The table holds calculated band gap and electronic permittivity of 9 crystals that contain phosphorus. Method: r2SCAN. Program: the unnamed code. The crystal structures were relaxed beforehand with PBEsol, a different method. The column for mean atomic mass is not a result of the calculations. It is taken from the formula.

```
crystal,structure,band gap (eV),mean atomic mass (u),electronic relative permittivity
Ga2AsP,R3m,1.483,61,10.3
Ga6AsP5,P3m1,1.671,54,9.6
AlGaAsP,R3m,1.691,51,8.9
K4ZnP2,R-3m,1.396,41,4.2
Al2AsP,R3m,1.720,40,7.7
MgGePN,P3m1,1.671,35,7.1
AlP,wurtzite,2.294,29,7.4
Mg3Si2GeP3N3,P31m,1.972,28,6.7
B2PN,Cm,2.153,17,7.4
```

The electronic permittivity is highest for Ga2AsP (10.3) and lowest for K4ZnP2 (4.2). Where the mean atomic mass is higher, the electronic permittivity is mostly higher too. K4ZnP2 does not follow this. Its mean atomic mass is higher than that of B2PN, 41 u against 17 u. Yet its electronic permittivity is lower: 4.2 against 7.4.